# Crystals that contain silicon: density of states near the Fermi level and volume per atom

Listed below are 15 crystals that contain silicon together with their density of states near the Fermi level and volume per atom, as calculated in VASP 6.6.1 at the rev-vdW-DF2 level. The mean atomic mass is simply read off from the formula of each crystal, not obtained from the calculations.

| crystal | structure | mean atomic mass (u) | DOS within 0.2 eV of the Fermi level (states/eV per atom) | volume per atom (Å³) |
|---|---|---|---|---|
| TaSiC2 | R3m | 58.26 | 0.4 | 12.7 |
| ZnSiGe2O5 | P3m1 | 35.41 | 0.1 | 13.0 |
| TiVSi2Ge2 | F222 | 50.04 | 0.4 | 14.4 |
| CdSiN2 | P-6m2 | 42.13 | 0.5 | 14.8 |
| ZrSi3Ge2C2 | R3m | 43.10 | 0.4 | 15.2 |
| Si4Ge2PbC3 | P3m1 | 50.08 | 0.2 | 15.3 |
| Si3Ge2SnC2 | P3m1 | 46.53 | 0.2 | 16.1 |
| Hf2Si3Sn2C3 | R3m | 71.47 | 0.5 | 16.5 |
| Si3PbC | C2/m | 60.69 | 0.2 | 18.5 |
| NaAlSi | P4/nmm | 26.02 | 0.2 | 20.6 |
| Cd2Si2As3Cl3 | Cm | 61.21 | 0.2 | 22.4 |
| SiSnSbN | P3m1 | 70.64 | 0.1 | 25.3 |
| SiSeBr2 | C2/m | 66.72 | 0.2 | 26.2 |
| CaSiTe3 | R3m | 90.19 | 0.7 | 29.2 |
| SiPbSb2 | R3m | 119.70 | 0.3 | 35.1 |

For the volume per atom, the extremes are SiPbSb2 (35.1 Å³) and TaSiC2 (12.7 Å³), the former being the largest and the latter the smallest. As a general trend, a crystal with a higher mean atomic mass tends to have a larger volume per atom too. The trend does not hold for TaSiC2 and NaAlSi. Although the mean atomic mass of TaSiC2 is higher (58.26 u against 26.02 u), its volume per atom of 12.7 Å³ is smaller than the 20.6 Å³ of NaAlSi. If we separate out the 5 crystals that contain germanium, their mean volume per atom comes to 14.8 Å³, compared with 22.1 Å³ for the rest.